Results for crystals of space group Pmm2: density of states near the Fermi level, maximum atomic spin moment and degree of spin polarisation near the Fermi level

For 7 crystals of space group Pmm2, the density of states near the Fermi level, maximum atomic spin moment and degree of spin polarisation near the Fermi level were calculated with PBE using GPAW 26.7.0, and the table gives the results.

| crystal | DOS within 0.2 eV of the Fermi level (states/eV per atom) | max. spin moment of an atom (μB) | degree of spin polarisation (%) |
|---|---|---|---|
| Co3Rh | 1.044 | 1.8 | 35 |
| MnNi2Au | 0.939 | 3.5 | 54 |
| MnCo2Au | 0.916 | 3.4 | 64 |
| TaAl4Co2Mo | 0.876 | 1.1 | 18 |
| Fe3Cu5 | 0.656 | 2.6 | 50 |
| CrWSiN | 0.544 | 0.4 | 24 |
| MnPC | 0.521 | 3.0 | 38 |

MnNi2Au has the largest maximum atomic spin moment, 3.5 μB, while CrWSiN has the smallest, 0.4 μB. In most pairs, the crystal with the higher degree of spin polarisation near the Fermi level also has the larger maximum atomic spin moment. Compare MnCo2Au with MnNi2Au: the degree of spin polarisation near the Fermi level is 64 % against 54 %, while the maximum atomic spin moment is 3.4 μB against 3.5 μB, so MnCo2Au has the smaller maximum atomic spin moment despite the higher degree of spin polarisation near the Fermi level. Averaged over the 3 crystals that contain manganese, the maximum atomic spin moment is 3.3 μB, against 1.5 μB for the rest.